## Formation energy, density, band gap and mean nearest-neighbour distance of crystals of space group I-4m2

The table lists formation energy, density, band gap and mean nearest-neighbour distance for 8 crystals of space group I-4m2, all calculated at the r2SCAN level with GPAW.

```
crystal    formation energy (eV/atom)  density (g/cm³)  band gap (eV)  mean nearest-neighbour distance (Å)
GeSb2Te4                         0.01            6.207           0.00                                3.001
SiPb                             0.58            8.108           0.00                                2.877
CdPbSeS                         −0.64            7.167           0.28                                2.741
Al2InSbP2                       −0.43            3.905           1.34                                2.479
Ga3BiP2                         −0.25            5.577           0.19                                2.458
Si5Sn                            0.09            3.213           0.47                                2.411
TaMoN                           −0.72           12.819           0.00                                2.135
TiBN2Cl                         −1.00            3.369           1.55                                1.748
```

Crystals with a larger band gap mostly have a lower density, though not in every case. CdPbSeS and GeSb2Te4 go against this: CdPbSeS has the larger band gap (0.28 eV against 0.00 eV), yet its density is higher, 7.167 g/cm³ against 6.207 g/cm³. At 12.819 g/cm³, the density of TaMoN is the highest in the set, while Si5Sn sits at the bottom with 3.213 g/cm³. Not all of these crystals are known to be makeable. The calculations do not tell, and some exist only on paper.